# Crystals of three elements and their formation energy and bulk modulus

Calculations with SevenNet-0 in SevenNet provide the formation energy and bulk modulus of 10 crystals of three elements, which are given in the table below.

\begin{tabular}{lrr}
\hline
crystal & formation energy (eV/atom) & bulk modulus (GPa) \\
\hline
Ta2NbC3 (I4/mmm) & -0.6072 & 307.5 \\
KAlTe2 (P3m1) & -0.6168 & 18.3 \\
Mn2Ni9Pt (Cmmm) & -0.0659 & 192.0 \\
GaInSb2 (Ima2) & -0.1210 & 36.5 \\
NiSiGe (P4/nmm) & -0.2940 & 123.4 \\
TlBiTe2 (R-3m) & -0.3393 & 25.9 \\
HfCrW (Imma) & -0.2383 & 202.5 \\
TaNb3O8 (Cmmm) & -2.5088 & 217.7 \\
MoAsP (Cm) & -0.4446 & 141.1 \\
TaCuW2 (P4mm) & 0.0539 & 224.2 \\
\hline
\end{tabular}

The highest bulk modulus is found for Ta2NbC3 and the lowest for KAlTe2. For this set, the formation energy and the bulk modulus appear to be unrelated. The formation energy of Ta2NbC3, -0.6072 eV/atom, lies close to that of KAlTe2, -0.6168 eV/atom. The bulk modulus, however, is 307.5 GPa for Ta2NbC3 and 18.3 GPa for KAlTe2. For the 3 crystals that contain tantalum, the bulk modulus averages 249.8 GPa, against 105.7 GPa for the other crystals.